Below, 13 point defects in crystals that contain indium are compared by their maximum gap near the Fermi level and maximum atomic spin moment. Every entry is a calculated result, obtained with mBJ in VASP 6.6.1. Each crystal structure had first been relaxed using PBEsol.

| crystal | crystal structure | defect | max. gap near the Fermi level (eV) | max. spin moment of an atom (μB) |
|---|---|---|---|---|
| In2CdSe4 | P-42m | Na-doped, +1% biaxial strain in the (001) plane, cell of 28 atoms | 1.7 | 0.1 |
| AlInO3 | R32 | In vacancy, cell of 39 atoms | 2.2 | 0.7 |
| ScInN2 | R-3m | C-doped, cell of 28 atoms | 1.7 | 0.3 |
| AlGa2In2N5 | Imm2 | 10% C | 1.3 | 0.4 |
| AlGaIn2N4 | I-4 | Ga vacancy, cell of 31 atoms | 0.9 | 0.5 |
| ScGa2InO6 | R3 | 25% Zn | 4.3 | 0.1 |
| YScInN3 | Imm2 | Ba-doped, cell of 30 atoms | 1.7 | 0.2 |
| ScIn3N4 | Pm-3m | Hg-doped, cell of 32 atoms | 0.6 | 0.1 |
| Ga3InO6 | Cm | 16.7% N | 3.5 | 0.6 |
| ScIn3O6 | R3 | 16.7% Cd | 3.4 | 0.2 |
| Cs2InAgCl6 | Fm-3m | Ge-doped, cell of 40 atoms | 1.6 | 0.3 |
| AlGa2InO6 | R3 | Pb-doped, cell of 40 atoms | 2.1 | 0.3 |
| GaInP2 | R3m | Pb-doped, cell of 28 atoms | 1.1 | 0.2 |

In this table, the maximum gap near the Fermi level and the maximum atomic spin moment show no clear relation. The maximum gap near the Fermi level ranges from 0.6 eV for Hg-doped ScIn3N4 to 4.3 eV for ScGa2InO6 with 25% Zn. The 5 crystals that contain oxygen have a mean maximum gap near the Fermi level of 3.1 eV. For the others, the mean is 1.3 eV.